Worked example: ionisation energy, electron affinity and band gap of films with (110) faces

Here we look at 12 films with (110) faces. Their ionisation energy, electron affinity and band gap were calculated with HSE06@PBE, using GPAW, and are collected in the table. Before these calculations, the structures were relaxed with a different method, PBE.

| crystal | crystal structure | film | ionisation energy (eV) | electron affinity (eV) | band gap (eV) |
|---|---|---|---|---|---|
| In2Ge2O7(110) | C2/m | 15.9 Å | 8.793 | 5.620 | 3.1 |
| Ga3Sb2As(110) | – | 13 Å, As at the surface | 4.854 | 4.049 | 0.8 |
| Na2LiGaAs2(110) | Cmce | 9.2 Å | 4.434 | 3.131 | 1.3 |
| SiGeO4(110) | C222_1 | 10.1 Å | 9.746 | 4.072 | 5.7 |
| CsAu(110) | CsCl type | 12.4 Å | 3.888 | 2.182 | 1.7 |
| SnO2(110) | rutile | 10.2 Å | 8.633 | 6.527 | 2.1 |
| LiGaS2(110) | I-42d | 8.0 Å | 7.122 | 3.276 | 3.8 |
| SiC(110) | zinc blende | 9.3 Å, H-capped | 5.694 | 2.705 | 3.0 |
| GeSnO4(110) | I4_1md | 4.7 Å | 9.527 | 6.002 | 3.5 |
| NbNO(110) | I4_1md | 7.0 Å | 7.138 | 3.811 | 3.3 |
| Na2Se(110) | – | 10 Å, Na at the surface | 5.255 | 2.410 | 2.8 |
| Ga2O3(110) | C2/m | 6.0 Å | 8.615 | 4.724 | 3.9 |

On the whole, a larger electron affinity goes with a higher ionisation energy in this table. Check SnO2(110) and SiGeO4(110) for yourself. SnO2(110) has the larger electron affinity (6.527 eV, against 4.072 eV for SiGeO4(110)), yet its ionisation energy (8.633 eV) is lower than that of SiGeO4(110) (9.746 eV). Ga3Sb2As(110) and SiGeO4(110) have nearly the same electron affinity (4.049 eV and 4.072 eV), but clearly different ionisation energies (4.854 eV and 9.746 eV).